## Calculated maximum gap near the Fermi level and substitution energy of nitrogen-doped crystals that contain sulfur

Using PBEsol in VASP, we calculate the maximum gap near the Fermi level and substitution energy for each of 15 nitrogen-doped crystals that contain sulfur. The table shows the values.

```
crystal    crystal structure                                                              defect  max. gap near the Fermi level (eV)  substitution energy (eV)
MnS                     R-3m                                           N-doped, cell of 28 atoms                               0.485                     0.822
Be3CdSe3S                R3m                                           N-doped, cell of 32 atoms                               2.321                     1.880
VTl3S4                 I-43m                                           N-doped, cell of 32 atoms                               1.546                     2.584
PtS                 P4_2/mmc    N-doped, −1% biaxial strain in the (001) plane, cell of 32 atoms                               0.453                     2.841
Ag2S                    Cmcm  N-doped, −2.4% biaxial strain in the (001) plane, cell of 24 atoms                               0.594                     2.847
ZnS                 wurtzite                                           N-doped, cell of 36 atoms                               2.033                     3.002
RuS2                    Pa-3                                           N-doped, cell of 24 atoms                               0.550                     3.114
Zn6Se5S                 P3m1                                           N-doped, cell of 48 atoms                               1.237                     3.118
SrCu2S2               I4/mmm                                           N-doped, cell of 25 atoms                               0.602                     3.181
ZrSO                   P2_13                                           N-doped, cell of 24 atoms                               1.777                     3.182
NaLuS2                  R-3m                                           N-doped, cell of 28 atoms                               2.219                     3.251
PtSnS                  P2_13                                           N-doped, cell of 24 atoms                               0.507                     3.350
KY2CuS4                 Cmcm                                           N-doped, cell of 32 atoms                               0.762                     3.506
Cd2SeS                   R3m                                           N-doped, cell of 28 atoms                               0.531                     3.593
CdS              zinc blende                                           N-doped, cell of 32 atoms                               0.881                     3.623
```

The substitution energy ranges from 0.822 eV for N-doped MnS to 3.623 eV for N-doped CdS. Sorting by substitution energy leaves the maximum gap near the Fermi level without a clear pattern. A close match in substitution energy (3.181 eV for N-doped SrCu2S2, 3.182 eV for N-doped ZrSO) does not carry over to the maximum gap near the Fermi level, which is 0.602 eV for N-doped SrCu2S2 and 1.777 eV for N-doped ZrSO. Defect energies refer to neutral defects, with atoms exchanged with the pure elements.